# Copper-doped crystals: calculated change in volume per atom, maximum atomic spin moment and maximum gap near the Fermi level

The table below lists the calculated change in volume per atom, maximum atomic spin moment and maximum gap near the Fermi level of 10 copper-doped crystals. All values were obtained with PBEsol in the unnamed code.

```
crystal    crystal structure                      defect  change in volume (%)  max. spin moment of an atom (μB)  max. gap near the Fermi level (eV)
MgZnO2                  P3m1  Cu-doped, cell of 36 atoms                  -0.2                               0.6                                 0.9
MgTiGeO5                Amm2  Cu-doped, cell of 48 atoms                   0.1                               0.6                                 1.2
GeO2                P4_12_12  Cu-doped, cell of 24 atoms                  -0.2                               1.0                                 2.3
ZnAg2SiO4                 Pc  Cu-doped, cell of 32 atoms                  -0.5                               0.5                                 0.3
Ta2NiO6             P4_2/mnm  Cu-doped, cell of 36 atoms                   0.4                               1.6                                 0.4
Mg2AlAgS4              I-42m  Cu-doped, cell of 40 atoms                  -1.3                               0.3                                 2.1
KMgF3       cubic perovskite  Cu-doped, cell of 40 atoms                   0.4                               0.8                                 4.4
Mg2ZnSe2S             Cmc2_1  Cu-doped, cell of 48 atoms                  -0.3                               0.3                                 2.1
MgZn2O3                   Cm  Cu-doped, cell of 36 atoms                  -0.1                               0.6                                 0.7
ScTaPb2O6               Amm2  Cu-doped, cell of 40 atoms                  -2.3                               0.6                                 1.7
```

Crystals with a larger change in volume per atom tend to have a larger maximum atomic spin moment as well. The trend does not hold for Cu-doped Mg2ZnSe2S and Cu-doped ScTaPb2O6. Although the change in volume per atom of Cu-doped Mg2ZnSe2S, -0.3 %, is larger than that of Cu-doped ScTaPb2O6, -2.3 %, its maximum atomic spin moment is smaller, at 0.3 μB against 0.6 μB. Cu-doped MgTiGeO5 and Cu-doped GeO2 likewise do not follow the pattern: with a change in volume per atom of 0.1 %, Cu-doped MgTiGeO5 lies above Cu-doped GeO2 at -0.2 %, but the maximum atomic spin moment of Cu-doped MgTiGeO5, 0.6 μB, is smaller than the 1.0 μB found for Cu-doped GeO2.